# The density of states at the Fermi level and surface energy of films with (001) faces

With PBEsol in VASP 6.6.1, the density of states at the Fermi level and surface energy were calculated for 6 films with (001) faces. The results are listed in the table.

| crystal | crystal structure | film | DOS at the Fermi level (states/eV per atom) | surface energy (J/m²) |
|---|---|---|---|---|
| Co3Se4(001) | C2/m | 15.8 Å | 0.788 | 1.3 |
| NiS(001) | rock salt | 11.6 Å | 0.719 | 0.5 |
| BeInN(001) | Cmce | 10.1 Å | 0.088 | 1.6 |
| NiCu(001) | P4/nmm | 14.1 Å | 1.322 | 1.8 |
| TiAl2(001) | I4_1/amd | 6.0 Å | 0.341 | 1.8 |
| CoPdSi2(001) | P2_1 | 13.8 Å | 0.394 | 1.5 |

At the top of the range in density of states at the Fermi level stands NiCu(001), with 1.322 states/eV per atom. At the bottom stands BeInN(001), with 0.088 states/eV per atom. A clear link between surface energy and density of states at the Fermi level is not seen here.